**Table of minimum optical phonon frequency and bulk modulus for crystals that contain silicon**

PBEsol calculations in SIESTA gave the minimum optical phonon frequency and bulk modulus listed here for 16 crystals that contain silicon.

```json
[
  {"crystal": "La3InSi", "structure": "Pm-3m", "min. optical phonon at Γ (cm⁻¹)": 29.96, "bulk modulus (GPa)": 40.78},
  {"crystal": "Si2Ge3Sn3", "structure": "P3m1", "min. optical phonon at Γ (cm⁻¹)": 35.84, "bulk modulus (GPa)": 59.01},
  {"crystal": "SrSi2", "structure": "P4_132", "min. optical phonon at Γ (cm⁻¹)": 57.75, "bulk modulus (GPa)": 59.73},
  {"crystal": "Si6SnPb", "structure": "P-42m", "min. optical phonon at Γ (cm⁻¹)": 54.36, "bulk modulus (GPa)": 70.46},
  {"crystal": "Si3Ge", "structure": "R3m", "min. optical phonon at Γ (cm⁻¹)": 90.01, "bulk modulus (GPa)": 84.24},
  {"crystal": "Si9Sn", "structure": "I-4m2", "min. optical phonon at Γ (cm⁻¹)": 67.80, "bulk modulus (GPa)": 85.92},
  {"crystal": "LiCuSi", "structure": "P-62m", "min. optical phonon at Γ (cm⁻¹)": 127.86, "bulk modulus (GPa)": 86.36},
  {"crystal": "Si11Sn", "structure": "P-4m2", "min. optical phonon at Γ (cm⁻¹)": 62.81, "bulk modulus (GPa)": 87.42},
  {"crystal": "TiNiSi2", "structure": "Pmmn", "min. optical phonon at Γ (cm⁻¹)": 136.13, "bulk modulus (GPa)": 149.57},
  {"crystal": "HfCoSi", "structure": "half-Heusler", "min. optical phonon at Γ (cm⁻¹)": 197.58, "bulk modulus (GPa)": 170.53},
  {"crystal": "NiPdSi2", "structure": "Pmn2_1", "min. optical phonon at Γ (cm⁻¹)": 108.46, "bulk modulus (GPa)": 171.23},
  {"crystal": "HfSiC2", "structure": "P3m1", "min. optical phonon at Γ (cm⁻¹)": 160.36, "bulk modulus (GPa)": 173.31},
  {"crystal": "ZrPtSi", "structure": "half-Heusler", "min. optical phonon at Γ (cm⁻¹)": 216.94, "bulk modulus (GPa)": 174.47},
  {"crystal": "WSiGe", "structure": "I4mm", "min. optical phonon at Γ (cm⁻¹)": 194.62, "bulk modulus (GPa)": 209.33},
  {"crystal": "SnSiO4", "structure": "Cmmm", "min. optical phonon at Γ (cm⁻¹)": 100.66, "bulk modulus (GPa)": 231.80},
  {"crystal": "ScTaSi2O8", "structure": "I-4m2", "min. optical phonon at Γ (cm⁻¹)": 116.08, "bulk modulus (GPa)": 235.22}
]
```

The highest bulk modulus was found for ScTaSi2O8, at 235.22 GPa. The lowest bulk modulus was that of La3InSi, at 40.78 GPa. In most pairs of crystals, the one with the higher minimum optical phonon frequency also had the higher bulk modulus. HfCoSi and SnSiO4 did not fit the tendency. HfCoSi had the higher minimum optical phonon frequency, 197.58 cm⁻¹ against 100.66 cm⁻¹, and still the lower bulk modulus, 170.53 GPa against 231.80 GPa. Another exception was found for HfSiC2 and ScTaSi2O8. The minimum optical phonon frequency of HfSiC2 was higher (160.36 cm⁻¹ against 116.08 cm⁻¹ for ScTaSi2O8), but its bulk modulus of 173.31 GPa was lower than the 235.22 GPa of ScTaSi2O8.